# Calculated values for point defects in crystals that contain oxygen: maximum gap near the Fermi level, maximum atomic spin moment and distance to the site's neighbours

Each of the 8 point defects in crystals that contain oxygen in the table has been treated with PBE in the unnamed plane-wave code, and the maximum gap near the Fermi level, maximum atomic spin moment and distance to the site's neighbours given there are the results of these calculations.

```
crystal,crystal structure,defect,max. gap near the Fermi level (eV),max. spin moment of an atom (μB),mean distance to neighbours (Å)
In2SiGeO7,Cm,"Hg-doped, cell of 44 atoms",1.8,0.15,2.37
MgO,wurtzite,6.25% N,2.1,0.58,2.07
HfZnFe2O6,R3,"N-doped, cell of 40 atoms",0.4,3.51,2.03
Zr3HfO8,Pmm2,12.5% F,3.5,0.14,2.15
Mg2ZnO3,P-3m1,"P-doped, cell of 54 atoms",1.1,0.32,2.36
SrSnB2O6,R-3,"In-doped, cell of 40 atoms",3.5,0.05,2.18
MgZn3O4,Cm,"Mn-doped, cell of 32 atoms",0.5,3.84,2.04
Na2FeO4,Cmcm,25% Mg,0.5,0.90,2.12
```

Crystals with a larger distance to the site's neighbours tend to have a smaller maximum atomic spin moment. A comparison of Hg-doped In2SiGeO7 with In-doped SrSnB2O6 runs the other way. With 2.37 Å against 2.18 Å, the distance to the site's neighbours of Hg-doped In2SiGeO7 is larger, while its maximum atomic spin moment, 0.15 μB against 0.05 μB, is larger.